# Crystals that contain barium: electronic permittivity and Poisson's ratio

For 12 crystals that contain barium we calculated electronic permittivity and Poisson's ratio with PBE, using the unnamed code, and collected the results in the table. These results do not show that each crystal can be made. Some of them exist only on paper.

\begin{tabular}{lrrr}
\hline
crystal & structure & electronic relative permittivity & Poisson's ratio \\
\hline
BaF2 & fluorite & 2.3 & 0.3069 \\
BaClF & P4/nmm & 2.9 & 0.3078 \\
BaCa3Cl4F4 & I4mm & 3.0 & 0.3418 \\
Ba2SiN2Cl2 & C2/m & 3.5 & 0.3232 \\
BaS & rock salt & 4.7 & 0.2555 \\
BaSrCa2N2Cl2 & R3m & 4.9 & 0.2646 \\
BaCaNCl & R3m & 5.1 & 0.2883 \\
BaSe & rock salt & 5.2 & 0.2534 \\
BaTe & rock salt & 5.9 & 0.2579 \\
BaSrTi2O6 & Fm-3m & 6.5 & 0.2341 \\
BaTiO3 & cubic perovskite & 6.7 & 0.2321 \\
BaZrAg2Te4 & Cmm2 & 7.6 & 0.2946 \\
\hline
\end{tabular}

In most pairs, the crystal with the higher Poisson's ratio has the lower electronic permittivity. BaZrAg2Te4 and BaS go against this. The Poisson's ratio is 0.2946 for BaZrAg2Te4 and 0.2555 for BaS, while the electronic permittivity is 7.6 for BaZrAg2Te4 and 4.7 for BaS, so BaZrAg2Te4 has the higher electronic permittivity despite its higher Poisson's ratio. A mean electronic permittivity of 2.7 holds for the 3 crystals that contain fluorine, compared with 5.6 for the others.